**Calculated elastic constant C44, elastic constant C13, maximum zone-centre phonon frequency without LO shift and density of crystals of space group P4mm that contain germanium**

The following table gives the elastic constant C44, elastic constant C13, maximum zone-centre phonon frequency without LO shift and density of 12 crystals of space group P4mm that contain germanium, as calculated in UPET with PET-OMat-S.

| crystal | C44 (GPa) | C13 (GPa) | max. phonon at Γ, no LO shift (cm⁻¹) | density (g/cm³) |
|---|---|---|---|---|
| VWSi3Ge | 162.6 | 89.1 | 382.3 | 7.90 |
| NiIrRuGe | 80.2 | 197.1 | 245.7 | 13.15 |
| Hf2Ge2PI | 54.5 | 66.1 | 221.2 | 9.10 |
| BaSrAl7Ge | 22.3 | 37.7 | 325.1 | 3.53 |
| NbWSi3Ge | 149.4 | 94.6 | 390.1 | 8.20 |
| ScTaGe2Te2 | 63.3 | 60.4 | 244.0 | 8.22 |
| Ni2Ru2SiGe | 54.0 | 171.1 | 401.9 | 9.05 |
| Ba2Pd4Ge3P | 43.8 | 54.4 | 251.9 | 7.44 |
| LaCeFe2Ge2 | 6.6 | 39.5 | 260.1 | 7.36 |
| SrCaAl7Ge | 11.6 | 43.8 | 381.6 | 2.99 |
| ScNbGe2Te2 | 60.2 | 54.3 | 240.2 | 7.06 |
| Ti2V2SiGe | 79.6 | 92.1 | 378.8 | 5.55 |

Of the crystals in the table, NiIrRuGe has the highest elastic constant C13, at 197.1 GPa, and BaSrAl7Ge has the lowest, at 37.7 GPa. In most cases, a higher elastic constant C44 goes together with a higher elastic constant C13.

One exception: VWSi3Ge has a higher elastic constant C44 than Ni2Ru2SiGe (162.6 GPa against 54.0 GPa), while the elastic constant C13 of VWSi3Ge is lower (89.1 GPa against 171.1 GPa). Although Hf2Ge2PI and Ni2Ru2SiGe share almost the same elastic constant C44 (54.5 GPa against 54.0 GPa), the elastic constant C13 of Hf2Ge2PI is 66.1 GPa and that of Ni2Ru2SiGe is 171.1 GPa.